### Comparison of density, shear modulus and bulk modulus across crystals of three elements

For 10 crystals of three elements, we calculated the density, shear modulus and bulk modulus with MACE-MPA-0 in MACE 0.3.16, and the results are collected below.

| crystal | structure | density (g/cm³) | shear modulus (GPa) | bulk modulus (GPa) |
|---|---|---|---|---|
| Li8Se3S | Pm-3m | 2.53 | 27.59 | 33.7 |
| CaAl2C2 | P2/m | 2.67 | 53.92 | 103.5 |
| Si2N2O | Imm2 | 2.67 | 89.05 | 180.9 |
| AgGaS2 | I-42d | 4.52 | 18.83 | 57.0 |
| Al8Cu3Ru | C2 | 4.64 | 41.78 | 113.4 |
| Co3Ni2Si10 | R-3m | 4.84 | 64.21 | 183.6 |
| GaIn2Sb3 | I-4m2 | 5.42 | 19.83 | 43.7 |
| Ni2SiGe | Pmm2 | 7.32 | 54.73 | 156.8 |
| Ir3RuSi8 | Cmmm | 8.00 | 22.80 | 183.2 |
| Al2Co3Pt3 | Fmmm | 12.56 | 85.74 | 207.2 |

Of all the entries, Si2N2O comes out with the highest shear modulus (89.05 GPa) and AgGaS2 with the lowest shear modulus (18.83 GPa). A higher shear modulus tends to go with a higher bulk modulus, although not in every case. Comparing CaAl2C2 and Ir3RuSi8 shows an exception. The shear modulus is higher for CaAl2C2 (53.92 GPa) than for Ir3RuSi8 (22.80 GPa). The bulk modulus, however, is lower for CaAl2C2 (103.5 GPa) than for Ir3RuSi8 (183.2 GPa).